MACE 0.3.16 calculations with MACE-MPA-0 give the surface energy and mean nearest-neighbour distance of the 9 films with (100) faces listed here.

```
crystal         crystal structure   film  surface energy (J/m²)  mean nearest-neighbour distance (Å)
ZrCo2Si2(100)              I4/mmm  3.7 Å                    2.3                               2.3248
Nb2MnCrP2(100)             Pmn2_1  7.0 Å                    2.1                               2.4138
CaGeBP(100)                P4/nmm  6.0 Å                    0.6                               2.2018
TiW(100)                     Cmmm  7.8 Å                    2.5                               2.6926
HfAl3(100)                 I4/mmm  7.9 Å                    1.6                               2.7938
CrFeAs(100)                P4/nmm  7.1 Å                    1.4                               2.4541
Fe3Ni2Pt(100)                Pmma  7.3 Å                    2.2                               2.4987
ZrO2(100)                  Pca2_1  8.0 Å                    1.0                               2.0364
Al2O3(100)                   C2/m  5.8 Å                    0.6                               1.8019
```

- The mean nearest-neighbour distance is largest for HfAl3(100), at 2.7938 Å, and smallest for Al2O3(100), at 1.8019 Å.
- A higher surface energy tends to go with a larger mean nearest-neighbour distance.
- Counter to this, the mean nearest-neighbour distance of ZrCo2Si2(100) (2.3248 Å) is smaller than that of HfAl3(100) (2.7938 Å), although ZrCo2Si2(100) has the higher surface energy (2.3 J/m² against 1.6 J/m²).